Calculated formation energy, density and lattice parameter a for crystals of space group I4_1/a

This record gives calculated formation energy, density and lattice parameter a for 9 crystals of space group I4_1/a. The calculations were run in UPET 0.3.1 with PET-MAD-S 1.6. No calculation was needed for the mean atomic mass, which followed from the formula.

| crystal | formation energy (eV/atom) | density (g/cm³) | mean atomic mass (u) | a (Å) |
|---|---|---|---|---|
| Li4HN | -0.460 | 1.233 | 7.13 | 4.8392 |
| Li4PH | -0.587 | 1.132 | 9.96 | 5.3710 |
| Li4NF | -1.350 | 1.743 | 10.13 | 4.8442 |
| Li4AsH | -0.604 | 1.882 | 17.28 | 5.4109 |
| TiV2H4 | -0.266 | 4.943 | 21.97 | 5.0870 |
| CaZnF4 | -3.433 | 3.960 | 30.24 | 5.2616 |
| HfV2H4 | -0.289 | 8.499 | 40.63 | 5.2358 |
| TaBiSe4 | -0.449 | 7.140 | 117.64 | 6.5739 |
| AuSn4 | 0.068 | 8.560 | 134.36 | 6.2858 |

A higher density mostly went together with a higher formation energy. The trend did not hold for CaZnF4 compared with Li4HN. Although CaZnF4 had the higher density (3.960 g/cm³ versus 1.233 g/cm³), its formation energy (-3.433 eV/atom) was lower than that of Li4HN (-0.460 eV/atom). Another departure from the tendency was recorded for Li4NF against Li4PH. Although Li4NF had the higher density of the two (1.743 g/cm³ versus 1.132 g/cm³), its formation energy was lower than that of Li4PH (-1.350 eV/atom versus -0.587 eV/atom). The formation energy was highest for AuSn4 (0.068 eV/atom) and lowest for CaZnF4 (-3.433 eV/atom).